The values below are calculated with PBE in the unnamed plane-wave code and cover the minimum optical phonon frequency, band gap and effective hole mass of 15 crystals of four elements.

| crystal | min. optical phonon at Γ (cm⁻¹) | band gap (eV) | hole mass (mₑ) |
|---|---|---|---|
| CaZr2SnS6 (P4/mmm) | -137 | 0.472 | 0.69 |
| GePb4Te2Se3 (Cm) | 30 | 0.485 | 0.21 |
| Zn3CdSe2S2 (P3m1) | 36 | 0.719 | 0.34 |
| AlGa2As2P (Pm) | 61 | 0.992 | 0.16 |
| Mg2PbSe2S (P-3m1) | 62 | 1.088 | 0.35 |
| Be2CdHgS4 (P3m1) | 33 | 1.125 | 0.56 |
| ZnBeTeSe (P3m1) | 60 | 1.308 | 0.33 |
| Ba3HfTi2O9 (P4mm) | -267 | 1.827 | 1.28 |
| Sr2TaSbO6 (I4/m) | -127 | 1.891 | 0.38 |
| Mg2ZnCdS4 (Pm) | 56 | 2.194 | 0.57 |
| LuScAl2O6 (P2_1/c) | -105 | 3.017 | 1.26 |
| MgSi2GeO7 (C2) | -96 | 3.726 | 2.86 |
| YScAl2O6 (Imm2) | -75 | 3.837 | 1.17 |
| LaSc2AlO6 (R3) | 73 | 4.210 | 2.19 |
| LuSc2AlO6 (R3) | 151 | 4.403 | 1.97 |

Of all crystals listed, LuSc2AlO6 shows the highest minimum optical phonon frequency, at 151 cm⁻¹, while Ba3HfTi2O9 shows the lowest, at -267 cm⁻¹. Knowing the minimum optical phonon frequency of a crystal here says little about its band gap. We mark imaginary frequencies with a minus sign in the phonon table. Their presence shows that this form of the structure is not stable.